## Computed minimum direct gap, mean nearest-neighbour distance, density and effective hole mass for crystals of space group P3m1

For 13 crystals of space group P3m1, the minimum direct gap, mean nearest-neighbour distance, density and effective hole mass were calculated with PBE using GPAW, and the results are given in the following table.

| crystal | minimum direct gap (eV) | mean nearest-neighbour distance (Å) | density (g/cm³) | hole mass (mₑ) |
|---|---|---|---|---|
| Si3SnO8 | 3.1 | 1.6475 | 2.289 | 2.188 |
| ZrSi3C4 | 0.9 | 1.9383 | 3.892 | 0.459 |
| Zn4Te3Se | 0.6 | 2.5974 | 5.386 | 0.210 |
| ZnCd3Te4 | 0.6 | 2.7864 | 5.536 | 0.169 |
| AlB3P2N2 | 0.7 | 1.7422 | 3.008 | 0.385 |
| Zn5HgS6 | 0.9 | 2.3700 | 4.701 | 0.521 |
| NaLiAl2S4 | 0.3 | 2.2815 | 1.996 | 1.025 |
| Mg6SeS5 | 2.7 | 2.4736 | 2.252 | 0.735 |
| Na3Li3P2 | 1.1 | 2.6879 | 1.617 | 0.483 |
| Na2LiBr2Cl | 4.3 | 2.8369 | 2.887 | 1.103 |
| MgS | 3.4 | 2.4643 | 2.029 | 0.871 |
| CaMg2BiAs | 0.5 | 2.8444 | 4.563 | 0.170 |
| ZnHgS2 | 0.4 | 2.4385 | 5.841 | 0.192 |

On the whole, where the effective hole mass was larger, the density was lower. This tendency did not hold for Na2LiBr2Cl and Na3Li3P2. Although Na2LiBr2Cl had the larger effective hole mass (1.103 mₑ against 0.483 mₑ), its density of 2.887 g/cm³ was higher than the 1.617 g/cm³ of Na3Li3P2.

For the 4 crystals in the table that contain zinc, the effective hole mass averaged 0.273 mₑ. The remaining crystals averaged 0.824 mₑ. The largest effective hole mass in the table was that of Si3SnO8 (2.188 mₑ), and the smallest was that of ZnCd3Te4 (0.169 mₑ).